Crystals that contain zinc: volume per atom and bulk modulus

The numbers below are calculated, not measured: volume per atom and bulk modulus for 9 crystals that contain zinc, obtained with PET-OMat-S in UPET.

\begin{tabular}{lrr}
\hline
crystal & volume per atom (Å³) & bulk modulus (GPa) \\
\hline
ZrZnAl2N4 (Pm) & 12.26 & 158.0 \\
Li6Zn2Ir6GeSn (Fmm2) & 14.04 & 132.5 \\
Zn5NiCu4 (P4/mmm) & 12.77 & 117.3 \\
Ti2ZnSn (Pmmm) & 17.48 & 103.1 \\
YZn4Al8 (I4/mmm) & 17.11 & 73.0 \\
Zn2BeSeS2 (P3m1) & 19.36 & 68.7 \\
LiLu2ZnIn2 (P-6m2) & 22.14 & 54.3 \\
ZnNiSn8 (C222) & 24.72 & 46.8 \\
ZnCuAgSiTe4 (I-4) & 29.00 & 46.0 \\
\hline
\end{tabular}

- On the whole, volume per atom and bulk modulus move in opposite directions here. Where the volume per atom is larger, the bulk modulus is usually lower.
- For Li6Zn2Ir6GeSn and Zn5NiCu4, the volume per atom is 14.04 Å³ and 12.77 Å³, and the bulk modulus is 132.5 GPa and 117.3 GPa. Here the crystal with the larger volume per atom has the higher bulk modulus, against the tendency.
- Of all the entries, ZnCuAgSiTe4 has the lowest bulk modulus (46.0 GPa), while ZrZnAl2N4 has the highest (158.0 GPa).

Not every crystal in this list can necessarily be made. Calculations of this kind cannot show that, and some of the entries exist only on paper.